# Crystals that contain tin: band gap, effective electron mass and effective hole mass

For 8 crystals that contain tin, we collect here the band gap, effective electron mass and effective hole mass as obtained from mBJ calculations carried out in VASP 6.6.1. All calculations start from crystal structures that were first relaxed with r2SCAN+rVV10.

| crystal | band gap (eV) | electron mass (mₑ) | hole mass (mₑ) |
|---|---|---|---|
| Sn5PbO8 (P-1) | 1.5 | 1.051 | 0.92 |
| GeSnTeSe (Pmc2_1) | 0.7 | 0.263 | 0.36 |
| SnPb2O4 (P1) | 2.4 | 0.910 | 1.49 |
| Sn3O4 (P2_1/c) | 2.2 | 0.562 | 2.12 |
| SnSe (Cmcm) | 0.4 | 0.207 | 0.12 |
| MgSnO2 (P4mm) | 2.6 | 0.572 | 1.94 |
| CdSnO2 (P4mm) | 1.3 | 0.418 | 0.83 |
| GeSnPb2F8 (P4mm) | 4.3 | 0.752 | 2.75 |

At one end of the range stands Sn5PbO8, with an effective electron mass of 1.051 mₑ, and at the other SnSe, with 0.207 mₑ. Crystals with a larger band gap tend to have a larger effective electron mass as well.

Among the departures from this tendency is MgSnO2. Its band gap of 2.6 eV exceeds the 1.5 eV of Sn5PbO8, whereas its effective electron mass (0.572 mₑ) is smaller than the 1.051 mₑ found for Sn5PbO8. The mean effective electron mass is 0.904 mₑ among the 3 crystals that contain lead and 0.404 mₑ among the remaining ones.